The following table gathers calculated density and band gap for 9 crystals of space group Pnma. The calculations were performed in VASP at the AM05 level.

| crystal | density (g/cm³) | band gap (eV) |
|---|---|---|
| NiGe | 8.33 | 0.000 |
| CdSnO3 | 7.58 | 0.880 |
| BiSI | 6.15 | 1.820 |
| CdSeO3 | 6.71 | 0.000 |
| BaO2 | 5.72 | 3.583 |
| RhGe | 9.87 | 0.000 |
| SnS | 5.29 | 0.668 |
| NiSi | 6.15 | 0.000 |
| CsSnBr3 | 4.27 | 2.317 |

The band gap and the density broadly move in opposite directions: where the one is larger, the other is usually lower. Compare CdSnO3 with NiSi: the band gap is larger for CdSnO3 (0.880 eV, against 0.000 eV), whereas the density is higher (7.58 g/cm³, against 6.15 g/cm³). Another case of this kind concerns BiSI and SnS. Although the band gap of BiSI is larger (1.820 eV, as opposed to 0.668 eV for SnS), its density is higher, namely 6.15 g/cm³ against 5.29 g/cm³. Of the crystals in the table, RhGe has the highest density, at 9.87 g/cm³, and CsSnBr3 the lowest, at 4.27 g/cm³. The 3 crystals that contain tin have a mean density of 5.71 g/cm³, the remainder one of 7.16 g/cm³.